## Lattice parameter b and volume per atom of crystals of space group P2 that contain oxygen

So what we're looking at is lattice parameter b and volume per atom for 7 crystals of space group P2 that contain oxygen, all calculated with LDA in CP2K 2026.2.

```
crystal      b (Å)  volume per atom (Å³)
FeSiGeO6     5.944                  15.6
GaSiGeO6     5.901                  15.8
AlSiGeO6     5.868                  15.3
ZrSiO4       5.728                  16.1
Zr2TiSi3O12  5.664                  15.1
ZrTi2GeO8    5.322                  11.6
SiGeCO6      5.304                  11.8
```

Among these crystals, ZrSiO4 has the largest volume per atom, 16.1 Å³, while ZrTi2GeO8 has the smallest, 11.6 Å³. If you sort by volume per atom, you'll see that the lattice parameter b mostly goes up along with it, so a larger volume per atom tends to come with a larger lattice parameter b. Not every crystal fits, though. ZrSiO4 has a volume per atom of 16.1 Å³ against 15.6 Å³ for FeSiGeO6, but its lattice parameter b, at 5.728 Å, is smaller than the 5.944 Å of FeSiGeO6.

So a word of caution: whether every crystal here can be made is not something these calculations show, and a few are known only on paper.